# Crystals that contain platinum: calculated maximum zone-centre phonon frequency without LO shift and Poisson's ratio

For 16 crystals that contain platinum I calculated the maximum zone-centre phonon frequency without LO shift and Poisson's ratio with PET-OMAD-S, running the calculations in UPET. The results are in the table that follows.

<table>
<tr><th>crystal</th><th>structure</th><th>max. phonon at Γ, no LO shift (cm⁻¹)</th><th>Poisson's ratio</th></tr>
<tr><td>Ta3Pt4</td><td>I4/mmm</td><td>186</td><td>0.366</td></tr>
<tr><td>Cs2PtS2</td><td>Immm</td><td>340</td><td>0.288</td></tr>
<tr><td>ScPt3</td><td>Cu3Au type</td><td>228</td><td>0.294</td></tr>
<tr><td>ZnAl2Pt</td><td>P-3m1</td><td>269</td><td>0.393</td></tr>
<tr><td>Ag3Pt</td><td>P6_3/mmc</td><td>191</td><td>0.349</td></tr>
<tr><td>PtS</td><td>P4_2/mmc</td><td>461</td><td>0.399</td></tr>
<tr><td>Pt2SiSn</td><td>Pmn2_1</td><td>377</td><td>0.353</td></tr>
<tr><td>PdPtGe</td><td>Pm</td><td>249</td><td>0.409</td></tr>
<tr><td>Cu3Pt2</td><td>P-3m1</td><td>259</td><td>0.440</td></tr>
<tr><td>Al4Pt</td><td>I4/mmm</td><td>310</td><td>0.320</td></tr>
<tr><td>PtIrSi2</td><td>Pmn2_1</td><td>439</td><td>0.317</td></tr>
<tr><td>MgPtSb</td><td>half-Heusler</td><td>239</td><td>0.338</td></tr>
<tr><td>ZnAgPt2</td><td>P4/mmm</td><td>219</td><td>0.369</td></tr>
<tr><td>YPt3</td><td>Cu3Au type</td><td>200</td><td>0.309</td></tr>
<tr><td>Nb5Pt3Si8</td><td>Pm</td><td>451</td><td>0.354</td></tr>
<tr><td>PtRhMo6</td><td>Pm-3</td><td>249</td><td>0.345</td></tr>
</table>

As far as this table goes, the maximum zone-centre phonon frequency without LO shift does not follow the Poisson's ratio in any recognisable way. The highest Poisson's ratio in the table belongs to Cu3Pt2, at 0.440, and the lowest to Cs2PtS2, at 0.288. In Poisson's ratio, Ag3Pt and Nb5Pt3Si8 are nearly twins (0.349 and 0.354). In maximum zone-centre phonon frequency without LO shift they are not, with 191 cm⁻¹ for Ag3Pt and 451 cm⁻¹ for Nb5Pt3Si8.